The table lists maximum atomic spin moment and degree of spin polarisation near the Fermi level for 16 crystals of space group P-4m2, calculated with LDA in FLEUR. These calculations use structures previously relaxed with PBEsol. Only the mean atomic mass is not computed here. It is derived from the formula.

| crystal | max. spin moment of an atom (μB) | degree of spin polarisation (%) | mean atomic mass (u) |
|---|---|---|---|
| CeIn3Hg2Rh | 0.56 | 51.0 | 141.2 |
| MnCoPd3Pt3 | 3.65 | 34.4 | 127.3 |
| CeIn3Cd2Rh | 0.58 | 53.9 | 116.0 |
| Co3Ni3Pt2 | 1.68 | 55.5 | 92.9 |
| Ti2MnAl2FePt2 | 1.04 | 32.2 | 81.3 |
| MnCoCu3Pd3 | 3.72 | 70.1 | 78.0 |
| FeCo3Cu3W | 2.67 | 46.4 | 75.9 |
| MnFe3CoPd3 | 3.45 | 48.5 | 75.1 |
| FeCo3Cu3Mo | 2.66 | 39.2 | 64.9 |
| Mn3Ga2Co3 | 2.34 | 24.3 | 60.1 |
| Ti2MnAl2FePd2 | 0.52 | 9.6 | 59.2 |
| Li2CoSe2 | 1.77 | 35.1 | 46.2 |
| Li2CrSe2 | 3.39 | 99.6 | 44.8 |
| Li2VSe2 | 2.32 | 79.1 | 44.6 |
| AlRuN2 | 0.34 | 45.9 | 39.0 |
| TiNbO4 | 0.38 | 61.3 | 34.1 |

Li2CrSe2 has the highest degree of spin polarisation near the Fermi level (99.6 %), Ti2MnAl2FePd2 the lowest (9.6 %). Knowing the maximum atomic spin moment of a crystal here says little about its degree of spin polarisation near the Fermi level. The 3 crystals that contain selenium have a mean degree of spin polarisation near the Fermi level of 71.3 %. The others average 44.0 %.